For a first look at crystals of space group P2/c, the table shows the lattice parameter c, longitudinal speed of sound and lattice parameter b of 11 of them, as calculated with PBEsol in VASP.

| crystal | c (Å) | longitudinal speed of sound (km/s) | b (Å) |
|---|---|---|---|
| ZnWS4 | 5.7006 | 3.11 | 7.83 |
| ZnWSe4 | 6.1754 | 3.34 | 7.54 |
| YTaSe4 | 6.7474 | 3.73 | 6.87 |
| LiLuF4 | 5.1975 | 4.44 | 5.20 |
| YTaO4 | 5.2867 | 5.79 | 5.42 |
| TaGaO4 | 4.9733 | 6.36 | 5.58 |
| ScTaO4 | 5.1037 | 6.40 | 5.68 |
| NbInO4 | 5.1454 | 6.47 | 5.80 |
| YNbO4 | 5.2807 | 6.70 | 5.39 |
| NbGaO4 | 4.9501 | 7.23 | 5.57 |
| ScNbO4 | 5.0759 | 7.35 | 5.67 |

The longitudinal speed of sound and the lattice parameter c tend to move in opposite directions: where the longitudinal speed of sound is higher, the lattice parameter c is mostly smaller. Here is one case that does not fit: the longitudinal speed of sound is 6.70 km/s for YNbO4 and 6.36 km/s for TaGaO4, while the lattice parameter c is 5.2807 Å for YNbO4 and 4.9733 Å for TaGaO4, so YNbO4 has the larger lattice parameter c of the two. The highest longitudinal speed of sound belongs to ScNbO4 (7.35 km/s), and the lowest to ZnWS4 (3.11 km/s).